### Table of ionisation energy, band gap and surface energy for films with (10-10) faces

Each row of the table corresponds to one of 8 films with (10-10) faces and gives its ionisation energy, band gap and surface energy. The values were calculated with PBEsol using GPAW with local orbitals.

```
crystal          crystal structure    film  ionisation energy (eV)  band gap (eV)  surface energy (J/m²)
PtTe2(10-10)             CdI2 type   3.5 Å                     4.7            0.4                  0.535
Sn3Te2Se(10-10)              P-3m1   7.6 Å                     4.7            0.4                  0.452
Pb6SeS5(10-10)               P-3m1   7.3 Å                     5.0            0.9                  0.558
HgSe(10-10)               wurtzite   3.8 Å                     5.2            1.0                  0.227
CdSe(10-10)               wurtzite  14.9 Å                     5.7            1.0                  0.370
ZnO(10-10)                wurtzite  11.2 Å                     5.9            0.9                  1.165
AgCl(10-10)               wurtzite  10.9 Å                     6.5            1.5                  0.054
BaCl2(10-10)                 P-62m  13.9 Å                     6.9            4.6                  0.344
```

In general, the band gap follows the ionisation energy: where the ionisation energy is higher, the band gap is usually larger too. An example that runs the other way is ZnO(10-10), whose ionisation energy of 5.9 eV is higher than the 5.2 eV of HgSe(10-10), while its band gap, 0.9 eV, is smaller than the 1.0 eV found for HgSe(10-10).